Using LDA in FLEUR, the maximum atomic spin moment, degree of spin polarisation near the Fermi level and density of states near the Fermi level were calculated for 6 crystals that contain vanadium, and these values make up the table below. The geometries were not relaxed as part of these calculations, but had been relaxed beforehand with r2SCAN. Unlike the other columns, the mean atomic mass was not calculated but taken from the formula of each crystal.

```
crystal         structure  max. spin moment of an atom (μB)  degree of spin polarisation (%)  mean atomic mass (u)  DOS within 0.2 eV of the Fermi level (states/eV per atom)
VAlO3    cubic perovskite                             2.114                              100                    25                                                        0.6
V2O3                 R-3c                             0.933                               55                    30                                                        0.7
VPtSi        half-Heusler                             0.860                               83                    91                                                        0.9
VO2                rutile                             0.793                               51                    28                                                        0.7
TaVN2              P4/mmm                             0.342                               11                    65                                                        0.8
MgVN2            P6_3/mmc                             0.298                               11                    26                                                        0.6
```

There is a tendency in the table for a larger maximum atomic spin moment to go together with a higher degree of spin polarisation near the Fermi level, even if not every crystal fits it. An example that breaks the trend is V2O3, whose maximum atomic spin moment of 0.933 μB is larger than the 0.860 μB of VPtSi, but whose degree of spin polarisation near the Fermi level of 55 % is lower than the 83 % of VPtSi. The mean degree of spin polarisation near the Fermi level of the other crystals is 35 %, while the 3 that contain oxygen reach a mean of 69 %.